The outward shift of the neighbours and maximum shift of a host atom of point defects in crystals that contain titanium, as calculated

All values in the table come from MACE-MPA-0 calculations in MACE, and they cover the outward shift of the neighbours and maximum shift of a host atom of 12 point defects in crystals that contain titanium.

| crystal | crystal structure | defect | mean outward shift of neighbours (Å) | max. shift of a host atom (Å) |
|---|---|---|---|---|
| TiSi | Cmmm | Ti vacancy, cell of 31 atoms | −0.112 | 0.191 |
| TiSiC2 | P6_3mc | C vacancy (next to 3 Si and 1 Ti), cell of 31 atoms | −0.073 | 0.517 |
| HfTi2CN2 | Imm2 | Ti-on-Hf antisite, cell of 30 atoms | −0.038 | 0.052 |
| TiTa2NbAl12 | Pmmm | Al-on-Ta antisite, cell of 32 atoms | 0.014 | 0.049 |
| TiNbC2 | R-3m | Nb-on-Ti antisite, cell of 28 atoms | 0.027 | 0.028 |
| Ti2MnNiO6 | R3 | Mn-on-Ni antisite, cell of 40 atoms | 0.052 | 0.071 |
| SrTiO3 | cubic perovskite | Sr vacancy, cell of 34 atoms | 0.086 | 0.102 |
| TiTaWC3 | Imm2 | C vacancy (site 3 of 3), cell of 29 atoms | 0.087 | 0.116 |
| Ti2CN | P4/mmm | C vacancy, cell of 31 atoms | 0.097 | 0.105 |
| ZrHf2TiO8 | Cmmm | O vacancy (next to 2 Hf and 1 Zr), cell of 23 atoms | 0.139 | 0.174 |
| TiFeO3 | R3c | Fe vacancy, cell of 39 atoms | 0.141 | 0.167 |
| TiVO4 | Cmmm | O vacancy (next to 1 Ti and 2 V), cell of 23 atoms | 0.206 | 0.373 |

For these crystals, the outward shift of the neighbours does not follow the maximum shift of a host atom in any obvious way.